**Table of entropy at 298 K and effective electron mass for crystals of three elements**

For 12 crystals of three elements, the entropy at 298 K and effective electron mass given below were calculated with PBEsol using VASP 6.6.1.

```
crystal                entropy at 298 K (J/(K·mol of atoms))  electron mass (mₑ)
GaAlN2 (R3m)                                              13               0.223
MgZnTe2 (P3m1)                                            41               0.118
GaCuTe2 (I-42d)                                           40               0.037
K3IO (Pm-3m)                                              43               0.310
NaCaP (P-62m)                                             30               0.257
LiYS2 (R-3m)                                              28               0.432
GaAlN2 (P-4m2)                                            13               0.253
MgZn3F8 (Immm)                                            24               0.458
NaGaSe2 (R-3m)                                            38               0.317
Na8SeS3 (Pm-3m)                                           33               0.267
LiZnAs (half-Heusler)                                     30               0.053
YPtSb (half-Heusler)                                      38               0.050
```

The largest effective electron mass, 0.458 mₑ, belongs to MgZn3F8, the smallest, 0.037 mₑ, to GaCuTe2. Here effective electron mass gives no clear indication of entropy at 298 K.